Crystals of space group Pmmn: electronic permittivity and minimum optical phonon frequency

Values of electronic permittivity and minimum optical phonon frequency for 9 crystals of space group Pmmn. They were calculated in VASP 6.6.1 with PBEsol.

\begin{tabular}{lrr}
\hline
crystal & electronic relative permittivity & min. optical phonon at Γ (cm⁻¹) \\
\hline
HfSnO4 & 5.228 & -68.91 \\
ZrHfO4 & 5.364 & 41.49 \\
MgCdO2 & 4.826 & 93.99 \\
HfTiO4 & 6.732 & -145.53 \\
NaTa3O8 & 3.901 & 51.68 \\
Nb2O5 & 5.331 & 37.67 \\
MgPbS2 & 9.608 & -75.44 \\
CdPbS2 & 12.997 & -40.82 \\
MgZnO2 & 4.100 & 132.16 \\
\hline
\end{tabular}

The minimum optical phonon frequency of MgZnO2 is 132.16 cm⁻¹, the highest here. The minimum optical phonon frequency of HfTiO4 is −145.53 cm⁻¹, the lowest here. Electronic permittivity and minimum optical phonon frequency tend to move in opposite directions. Where the electronic permittivity is higher, the minimum optical phonon frequency is mostly lower.

An example that breaks the trend is ZrHfO4, whose electronic permittivity of 5.364 is higher than the 5.228 of HfSnO4, but whose minimum optical phonon frequency of 41.49 cm⁻¹ is higher than the −68.91 cm⁻¹ of HfSnO4. Crystals that contain hafnium number 3. On average their minimum optical phonon frequency is −57.65 cm⁻¹. For the remaining crystals it is 33.21 cm⁻¹. In this table, an imaginary frequency is given with a minus sign. A structure with one is not stable as it stands.